Density and elastic constant C12 across a set of crystals that contain tungsten

For 14 crystals that contain tungsten, the table gives density and elastic constant C12 as calculated with EAM in LAMMPS.

```
crystal    structure  density (g/cm³)  C12 (GPa)
TiTaW2Mo4     P4/mmm             12.5        172
TaAl10W         P312              5.2         71
TaW7            Pm-3             18.3        152
CoW15          Pm-3m             18.6        194
W5Mo3            R32             15.1        189
W2Mo5           R-3m             12.7        206
TaW7           P-4m2             18.1        139
WMo2          I4/mmm             13.2        203
TaW3        P4_2/mmc             17.8        128
TaCo2W2       I4/mmm             15.1        167
Ta3W4             R3             18.2        180
FeW3           Fm-3m             16.9        183
Ta4W5          P-3m1             18.2        179
TaFe2W       Heusler             14.5        192
```

At the top of the range, W2Mo5 reaches an elastic constant C12 of 206 GPa. At the bottom stands TaAl10W with 71 GPa. Across the table, the density and the elastic constant C12 vary without a clear connection. For the 9 crystals that contain tantalum, the mean elastic constant C12 comes to 153 GPa. The other crystals give a mean of 195 GPa.